None of the values in this table are measured. The transverse speed of sound and mean nearest-neighbour distance of these 12 crystals of four elements come from SevenNet-0 calculations carried out in SevenNet 0.13.0.

```
crystal,transverse speed of sound (km/s),mean nearest-neighbour distance (Å)
SiGe2SnO8 (Pmmm),4.4,1.88
NaLaTi2O6 (P4/mmm),4.1,2.10
La3Si2N3O4 (I-4m2),3.8,2.11
Al2Ga2SnO8 (C2/m),3.7,1.89
Ba3ZrSn2O9 (Cmmm),3.6,2.26
MgZn6CdS8 (P-42m),2.7,2.39
FeNiSiGe (P2_1),2.3,2.35
Al3InSb2P2 (R3m),2.3,2.49
MgPbSeS (R3m),2.1,2.78
Th2SiGeTe2 (P4/mmm),1.9,3.08
Cd4TeSeS2 (P1),1.5,2.62
MgHgTeSe (R3m),1.4,2.72
```

As a rule, the crystals with a larger mean nearest-neighbour distance have a lower transverse speed of sound, though the rule is not strict. MgPbSeS and Cd4TeSeS2 run against this: MgPbSeS has the larger mean nearest-neighbour distance (2.78 Å against 2.62 Å), yet its transverse speed of sound is higher (2.1 km/s against 1.5 km/s). The highest transverse speed of sound in the table belongs to SiGe2SnO8, at 4.4 km/s, and the lowest to MgHgTeSe, at 1.4 km/s. The 5 crystals that contain oxygen have a mean transverse speed of sound of 3.9 km/s. For the others the mean is 2.0 km/s.

Calculations of this kind do not show whether all of these crystals can be made. Some of them exist only on paper.